The table below gives surface energy and band gap for 12 films that contain tellurium. All values were obtained from PBEsol calculations carried out in GPAW.

| crystal | crystal structure | film | surface energy (J/m²) | band gap (eV) |
|---|---|---|---|---|
| GaAuTe2(11-20) | R3m | 4.4 Å | 0.14 | 1.474 |
| NaBiTe2(11-20) | R3m | 7.9 Å | 0.17 | 0.958 |
| Pb5Te3Se2(010) | C2/m | 6.3 Å | 0.18 | 0.952 |
| ZrMoTe8(100) | P422 | 6.5 Å | 0.24 | 0.000 |
| Zn2HgTe2Se(100) | Imm2 | 4.3 Å | 0.24 | 1.586 |
| Cd4Te2SeS(010) | Cm | 11.0 Å | 0.27 | 1.165 |
| NaGaTe2(101) | I4/mcm | 13.0 Å | 0.41 | 0.831 |
| GeSnTe2(010) | Cm | 6.4 Å | 0.43 | 0.267 |
| NaSbTe2(11-20) | R-3m | 6.5 Å | 0.48 | 0.174 |
| Pb5TeSe4(100) | C2/m | 6.3 Å | 0.51 | 0.479 |
| Sn2TeSe(11-20) | R-3m | 6.5 Å | 0.51 | 0.000 |
| Rh3Te2(100) | Cmcm | 3.7 Å | 0.70 | 0.000 |

Crystals with a higher surface energy tend to have a smaller band gap, although the trend is not strict. Compared with ZrMoTe8(100), Pb5TeSe4(100) has a higher surface energy (0.51 J/m² versus 0.24 J/m²) but a band gap that is larger (0.479 eV versus 0.000 eV), contrary to the general tendency.